## Mean nearest-neighbour distance, minimum direct gap and effective hole mass of crystals that contain indium

For 15 crystals that contain indium we have calculated the mean nearest-neighbour distance, minimum direct gap and effective hole mass with PBE, using VASP 6.6.1, and the results are collected in the following table. One column stands apart: the mean atomic mass is fixed by the formula and is not a result of the calculations.

| crystal | structure | mean nearest-neighbour distance (Å) | minimum direct gap (eV) | mean atomic mass (u) | hole mass (mₑ) |
|---|---|---|---|---|---|
| TaInSi2O8 | I-4m2 | 1.722 | 3.84 | 40.0 | 2.6 |
| YAl2InO6 | R32 | 1.965 | 2.23 | 35.4 | 0.8 |
| YAlInN3 | P2_1 | 2.014 | 2.14 | 45.5 | 1.9 |
| ScAlIn2N4 | Pm | 2.024 | 1.16 | 44.7 | 0.5 |
| CeIn2PbO6 | R32 | 2.182 | 0.66 | 67.3 | 2.2 |
| Sc4InN5 | I4/m | 2.215 | 1.51 | 36.5 | 0.4 |
| Hf2Ga2InN5 | R-3m | 2.226 | 1.27 | 68.1 | 0.5 |
| Sc8AlInN10 | R-3m | 2.240 | 1.17 | 32.1 | 0.6 |
| GaInAg2S4 | I-4 | 2.405 | 0.62 | 66.1 | 0.3 |
| AlIn3AsP3 | R3m | 2.485 | 0.76 | 67.4 | 0.2 |
| Al2Ga2InAs5 | Imm2 | 2.499 | 0.44 | 68.3 | 0.3 |
| Al4GaIn2As7 | Imm2 | 2.507 | 0.56 | 66.6 | 0.3 |
| Na2In2S3 | C2/m | 2.681 | 1.37 | 53.1 | 0.6 |
| KInSe2 | I-42d | 2.794 | 1.40 | 78.0 | 0.7 |
| KInTe2 | I4/mcm | 3.077 | 1.18 | 102.3 | 0.7 |

As a broad tendency, the crystals with the larger effective hole mass are also those with the larger minimum direct gap, but the tendency admits exceptions. CeIn2PbO6 is an exception: its effective hole mass is larger than that of Sc4InN5 (2.2 mₑ against 0.4 mₑ), yet its minimum direct gap is smaller, 0.66 eV against 1.51 eV. Among the 3 crystals that contain oxygen, the mean minimum direct gap is 2.24 eV. The remaining crystals have a mean of 1.13 eV.